Below are 11 films with (100) faces that contain tungsten. Their density of states near the Fermi level and work function come from calculations with LDA in SIESTA. The relaxation of the structures was done beforehand, with PBEsol.

| crystal | crystal structure | film | DOS within 0.2 eV of the Fermi level (states/eV per atom) | work function (eV) |
|---|---|---|---|---|
| WMoSi4(100) | Cmmm | 9.0 Å | 0.45 | 4.404 |
| WSiGe(100) | I4mm | 11.4 Å | 0.52 | 4.886 |
| NbWSi4(100) | C2/m | 8.0 Å | 0.58 | 4.333 |
| WMoN2(100) | Imm2 | 7.1 Å | 0.65 | 4.459 |
| W2Mo5(100) | C2/m | 14.0 Å | 0.74 | 3.986 |
| TaWMo(100) | – | 8 Å, Mo at the surface | 0.97 | 3.811 |
| Ta5Re2W5Mo3(100) | – | 8 Å, Re at the surface | 0.99 | 3.873 |
| Ta3Nb2W5(100) | – | 8 Å, Nb at the surface | 1.04 | 3.523 |
| Ta5Nb2W5Mo3(100) | – | 8 Å, Nb at the surface | 1.11 | 3.656 |
| Ti2Ta3W5(100) | – | 8 Å, Ti at the surface | 1.18 | 3.188 |
| Ta2W(100) | Fmmm | 9.7 Å | 1.24 | 3.607 |

The density of states near the Fermi level and the work function tend to move in opposite directions. A crystal with a higher density of states near the Fermi level usually has a smaller work function. WSiGe(100) does not fit the trend when compared with WMoSi4(100). It has the higher density of states near the Fermi level of the two (0.52 states/eV per atom and 0.45 states/eV per atom). However, its work function is larger (4.886 eV and 4.404 eV). Taking only the 6 crystals that contain tantalum, the mean work function is 3.610 eV. Taking all the others, it is 4.414 eV. WSiGe(100) has the largest work function in the table, at 4.886 eV. Ti2Ta3W5(100) has the smallest work function, at 3.188 eV.